### Properties of crystals of space group P-62m: bulk modulus and shear modulus

This table contains bulk modulus and shear modulus of 16 crystals of space group P-62m, computed at the r2SCAN level with the unnamed plane-wave code. The mean atomic mass is not a calculated result. It follows directly from the chemical formula.

| crystal | bulk modulus (GPa) | shear modulus (GPa) | mean atomic mass (u) |
|---|---|---|---|
| BaCl2 | 36.81 | 15.85 | 69.4 |
| Mg3ZnIn2 | 46.65 | 13.03 | 61.3 |
| YMgAg | 53.25 | 16.89 | 73.7 |
| Mg2Be9Ga | 85.40 | 62.21 | 16.6 |
| YAgGe | 90.67 | 56.57 | 89.8 |
| YAgSi | 94.29 | 59.46 | 75.0 |
| Zr6TeSe5 | 118.03 | 68.08 | 89.1 |
| Zr12MnNiTe4 | 119.63 | 62.80 | 95.5 |
| Fe6Ge2B | 178.64 | 84.56 | 54.6 |
| Fe6Ge2C | 189.56 | 76.33 | 54.7 |
| TaC | 273.09 | 68.44 | 96.5 |
| Ta2VN3 | 324.94 | 190.82 | 75.8 |
| TaN | 326.76 | 198.01 | 97.5 |
| Ta2WN3 | 334.79 | 149.40 | 98.0 |
| TaMo2N3 | 362.17 | 187.14 | 69.1 |
| TaW2N3 | 386.11 | 196.51 | 98.4 |

In general, the bulk modulus is higher where the shear modulus is higher. An exception is seen for Fe6Ge2B and TaC: Fe6Ge2B has the higher shear modulus of the two (84.56 GPa against 68.44 GPa), yet its bulk modulus is lower (178.64 GPa against 273.09 GPa). A mean bulk modulus of 334.64 GPa is found for the 6 crystals that contain tantalum. For the others, the mean is 101.29 GPa.